### On the minimum direct gap, lattice parameter a and electronic permittivity of crystals of space group Fm-3m that contain oxygen

Calculations with PBEsol in Quantum ESPRESSO yield the minimum direct gap, lattice parameter a and electronic permittivity for 7 crystals of space group Fm-3m that contain oxygen. These values make up the table. Whether each of these crystals can actually be made is not settled by such calculations. Some are known only on paper.

```
crystal,minimum direct gap (eV),a (Å),electronic relative permittivity
Ba2LaTaO6,3.51,8.655,4.70
Ba2YTaO6,3.43,8.421,4.68
Ba2ZrHfO6,3.37,8.346,4.80
Ba2TiSnO6,3.02,8.104,5.33
Sr2ZrTiO6,2.45,8.018,5.33
BaTi2PbO6,1.90,7.900,7.66
BaSrTi2O6,1.82,7.876,6.53
```

Sorted by minimum direct gap, the crystals stand in exactly the same order as sorted by lattice parameter a.